The table below lists the lattice parameter c and band gap of 7 crystals of space group P-6m2 that contain hydrogen, calculated with r2SCAN in VASP. Unlike the other columns, the mean atomic mass comes from the formula alone, not from the calculations.

| crystal | c (Å) | mean atomic mass (u) | band gap (eV) |
|---|---|---|---|
| CdAgHCO3 | 3.685 | 40.2 | 2.253 |
| KCdHCO3 | 3.857 | 30.4 | 1.968 |
| YHSe | 3.918 | 56.3 | 2.073 |
| RbCdHCO3 | 4.038 | 37.0 | 1.581 |
| CsCdHCO3 | 4.319 | 43.8 | 1.193 |
| CaScSiH | 4.342 | 28.5 | 0.000 |
| Zn2PH | 4.650 | 40.7 | 0.000 |

Down the group, the band gap falls at each step: KCdHCO3 1.968 eV, RbCdHCO3 1.581 eV, CsCdHCO3 1.193 eV. Where the lattice parameter c is larger, the band gap is usually smaller. The trend has exceptions. YHSe has a larger lattice parameter c than KCdHCO3 (3.918 Å against 3.857 Å), yet its band gap, 2.073 eV, is larger than that of KCdHCO3, 1.968 eV. If we split the table into crystals that contain cadmium and those that do not, the 4 in the first group have a mean band gap of 1.749 eV and the rest a mean of 0.691 eV. Although the lattice parameter c of CsCdHCO3 (4.319 Å) is close to that of CaScSiH (4.342 Å), their band gap differs clearly, at 1.193 eV and 0.000 eV.